This log entry collects the density, formation energy and mean nearest-neighbour distance of 9 crystals that contain hafnium, calculated at the PBEsol level in GPAW.

```json
[
  {"crystal": "HfW3Si5 (Cm)", "density (g/cm³)": 10.91, "formation energy (eV/atom)": -0.310, "mean nearest-neighbour distance (Å)": 2.56},
  {"crystal": "HfNb3Si4 (Pm)", "density (g/cm³)": 7.60, "formation energy (eV/atom)": -0.691, "mean nearest-neighbour distance (Å)": 2.51},
  {"crystal": "HfC (WC type)", "density (g/cm³)": 12.27, "formation energy (eV/atom)": -0.217, "mean nearest-neighbour distance (Å)": 2.35},
  {"crystal": "ZrHf3C4 (Pm-3m)", "density (g/cm³)": 11.29, "formation energy (eV/atom)": -0.983, "mean nearest-neighbour distance (Å)": 2.31},
  {"crystal": "Ba3Zr2HfO9 (Cmmm)", "density (g/cm³)": 6.97, "formation energy (eV/atom)": -3.391, "mean nearest-neighbour distance (Å)": 2.26},
  {"crystal": "SrHf2PbO6 (I-42m)", "density (g/cm³)": 9.07, "formation energy (eV/atom)": -2.982, "mean nearest-neighbour distance (Å)": 2.18},
  {"crystal": "Hf2Ti2CN (I-4m2)", "density (g/cm³)": 9.26, "formation energy (eV/atom)": -0.983, "mean nearest-neighbour distance (Å)": 2.15},
  {"crystal": "HfP2S6 (Fdd2)", "density (g/cm³)": 2.94, "formation energy (eV/atom)": -0.694, "mean nearest-neighbour distance (Å)": 2.09},
  {"crystal": "Y2Hf2O7 (C2/m)", "density (g/cm³)": 6.11, "formation energy (eV/atom)": -3.509, "mean nearest-neighbour distance (Å)": 2.01}
]
```

Crystals with a larger mean nearest-neighbour distance tend to have a higher formation energy as well, though not in every case. An exception is Ba3Zr2HfO9 against HfP2S6. Its mean nearest-neighbour distance is larger (2.26 Å against 2.09 Å), yet its formation energy is lower (-3.391 eV/atom against -0.694 eV/atom). Looking down the mean nearest-neighbour distance column, the values run from 2.01 Å for Y2Hf2O7 to 2.56 Å for HfW3Si5.